Here we collect the Young's modulus, bulk modulus and density of 8 crystals of space group P3m1 that contain silicon. The values come from calculations with PET-OMat-S, run in UPET.

\begin{tabular}{lrrr}
\hline
crystal & Young's modulus (GPa) & bulk modulus (GPa) & density (g/cm³) \\
\hline
Ni2Ir2SiGe & 57 & 177.8 & 12.763 \\
Pd2RuMo3Si3 & 78 & 168.9 & 7.556 \\
CoPtRuSi6 & 107 & 156.5 & 6.543 \\
Si2Ge3Sn & 95 & 58.8 & 4.450 \\
Si6Ge5Sn & 111 & 67.8 & 3.936 \\
Si7SnC8 & 357 & 190.1 & 3.821 \\
Si7Ge5 & 126 & 71.8 & 3.567 \\
Li2ZnSi3 & 104 & 66.3 & 2.895 \\
\hline
\end{tabular}

The Young's modulus is highest for Si7SnC8, at 357 GPa. It is lowest for Ni2Ir2SiGe, at 57 GPa. The density and the Young's modulus tend to move in opposite directions. A higher density usually goes with a lower Young's modulus. Si6Ge5Sn and Li2ZnSi3 break the pattern. The density is 3.936 g/cm³ for Si6Ge5Sn and 2.895 g/cm³ for Li2ZnSi3. The Young's modulus is 111 GPa for Si6Ge5Sn and 104 GPa for Li2ZnSi3, so that of Si6Ge5Sn is higher. The 3 crystals that contain tin have a mean Young's modulus of 188 GPa. The others have a mean of 94 GPa.